Computed band gaps in crystals that contain titanium

Below are 16 crystals that contain titanium. Their band gaps come from HSEsol calculations run in VASP 6.6.1. Before these calculations, the structures had been relaxed with PBEsol. Mean atomic masses are given for comparison. They follow from the formula and are not an output of the calculations.

```
crystal      structure  band gap (eV)  mean atomic mass (u)
TiSnPb2S6         Amm2           1.85                  77.3
Cs4HfTiCl12       R-3m           3.68                  65.7
ZrTiPb2O6         I4/m           3.22                  64.9
PbTiO3             R3m           3.30                  60.6
Ba2ZrTiO6        Fm-3m           3.79                  51.0
Sr2HfTiO6         Amm2           4.19                  49.8
Sr2HfTiO6         I4/m           4.22                  49.8
Sr2HfTiO6       P4/mcc           4.13                  49.8
BaSrTi2O6        Fm-3m           3.20                  41.7
BaSrTi2O6           Pm           3.36                  41.7
TiGeO4           I-4m2           4.02                  30.7
Sc2Ti2O7          C2/m           5.30                  27.1
K2TiF6           P-3m1           7.11                  26.7
TiO2          I4_1/amd           3.58                  26.6
TiO2            rutile           3.28                  26.6
TiBN2Cl          I-4m2           2.35                  24.4
```

No crystal here has a band gap above that of K2TiF6, which is 7.11 eV, and none has one below that of TiSnPb2S6, which is 1.85 eV. Knowing the mean atomic mass of a crystal in this set says little about its band gap. A similar mean atomic mass does not mean a similar band gap: K2TiF6 and TiO2 (I4_1/amd) have mean atomic masses of 26.7 u and 26.6 u but band gaps of 7.11 eV and 3.58 eV. Averaged over the 3 crystals that contain lead, the band gap is 2.79 eV. Over the rest it is 4.02 eV.